# Electron affinity, ionisation energy and band gap across films that contain silicon

The table below lists the electron affinity, ionisation energy and band gap of 8 films that contain silicon, all calculated with SCAN in GPAW 26.7.0. Before these calculations, the structures had been relaxed with a different method, PBE.

```
crystal        crystal structure                               film  electron affinity (eV)  ionisation energy (eV)  band gap (eV)
SiO2(0001)                P3_121                             12.9 Å                   4.484                     8.7            4.3
Si3Sn(11-20)                P3m1                    4.1 Å, H-capped                   2.771                     5.7            2.9
SiGe3(11-20)                P3m1                    6.0 Å, H-capped                   3.103                     5.2            2.1
Si3Ge2Sn(100)               Imm2                    4.1 Å, H-capped                   3.268                     5.0            1.8
Si4H(111)                      –   13 Å, H-capped, H at the surface                   3.732                     5.0            1.3
Si4Cl(111)                     –  13 Å, H-capped, Cl at the surface                   4.899                     6.0            1.1
Si4F(111)                      –   13 Å, H-capped, F at the surface                   5.756                     6.9            1.1
Si4Br(111)                     –  13 Å, H-capped, Br at the surface                   4.574                     5.7            1.1
```

As a rough rule, crystals with a larger band gap here tend to have a smaller electron affinity, though not in every case. SiO2(0001) and SiGe3(11-20) go against the trend. The band gap is larger for SiO2(0001) (4.3 eV versus 2.1 eV), but the electron affinity of SiO2(0001) (4.484 eV) is larger than that of SiGe3(11-20) (3.103 eV).